The table lists minimum direct gap, ionisation energy and electron affinity for 7 films with (111) faces. All values were calculated at the HSE06@PBE level with GPAW. Before these calculations, all structures had been relaxed with PBE.

| crystal | crystal structure | film | minimum direct gap (eV) | ionisation energy (eV) | electron affinity (eV) |
|---|---|---|---|---|---|
| CdF2(111) | fluorite | 15.8 Å | 5.328 | 9.964 | 4.93 |
| CaF2(111) | fluorite | 12.7 Å | 8.888 | 9.861 | 1.19 |
| Tl2SnCl6(111) | Fm-3m | 17.8 Å | 3.836 | 8.282 | 4.51 |
| K2PdCl6(111) | Fm-3m | 17.2 Å | 2.479 | 7.867 | 5.40 |
| Si(111) | diamond | 9.5 Å, H-capped | 2.445 | 5.172 | 3.42 |
| C(111) | diamond | 6.2 Å, H-capped | 3.671 | 4.416 | 0.75 |
| CsRbS(111) | – | 9 Å, Cs at the surface | 2.625 | 3.194 | 0.84 |

A larger minimum direct gap mostly goes with a higher ionisation energy here. The tendency does not hold for C(111) compared with K2PdCl6(111). C(111) has the larger minimum direct gap, 3.671 eV against 2.479 eV. Its ionisation energy of 4.416 eV is still lower than the 7.867 eV of K2PdCl6(111). CsRbS(111) and Si(111) are another exception. CsRbS(111) has the larger minimum direct gap, with 2.625 eV against 2.445 eV. Yet its ionisation energy is lower, with 3.194 eV against 5.172 eV. Of all entries, CaF2(111) has the largest minimum direct gap, 8.888 eV. Si(111) has the smallest one, 2.445 eV.